### Outward shift of the neighbours and defect formation energy of point defects in crystals that contain tellurium, calculated values

Below are 9 point defects in crystals that contain tellurium with their outward shift of the neighbours and defect formation energy. The values were calculated with rVV10, using the unnamed code.

| crystal | crystal structure | defect | mean outward shift of neighbours (Å) | defect formation energy (eV) |
|---|---|---|---|---|
| VMoTe3S | P3m1 | Te vacancy (site 1 of 3), cell of 23 atoms | 0.42 | 1.16 |
| GeBi4Te7 | P-3m1 | Te-on-Bi antisite (site 1 of 2), cell of 36 atoms | -0.02 | 1.27 |
| GeSb2Te3Se | R3m | Te vacancy (next to 6 Sb), −1.5% biaxial strain in the (0001) plane, cell of 27 atoms | -0.15 | 1.44 |
| Bi4Te3Se3 | R3m | Te vacancy (site 1 of 3), cell of 29 atoms | -0.18 | 1.56 |
| Sc2GeTe2Se2 | R3m | Te vacancy (next to 3 Ge), cell of 27 atoms | -0.15 | 1.84 |
| TiWMo2Te8 | Imm2 | Mo vacancy, cell of 23 atoms | 0.02 | 2.50 |
| Mo4Te5Se3 | Cm | Te vacancy (site 3 of 5), cell of 23 atoms | -0.09 | 2.57 |
| Hf5Te3Se7 | P3m1 | Se vacancy (site 7 of 7), cell of 59 atoms | 0.02 | 3.86 |
| HfPtTe2Se2 | P3m1 | Hf vacancy, cell of 23 atoms | 0.02 | 4.02 |

In this table the outward shift of the neighbours and the defect formation energy show no clear relation. Averaged over the 6 crystals that contain selenium, the outward shift of the neighbours is -0.09 Å, against 0.14 Å for the rest.

Defect energies are for neutral defects, with atoms exchanged with the pure elements.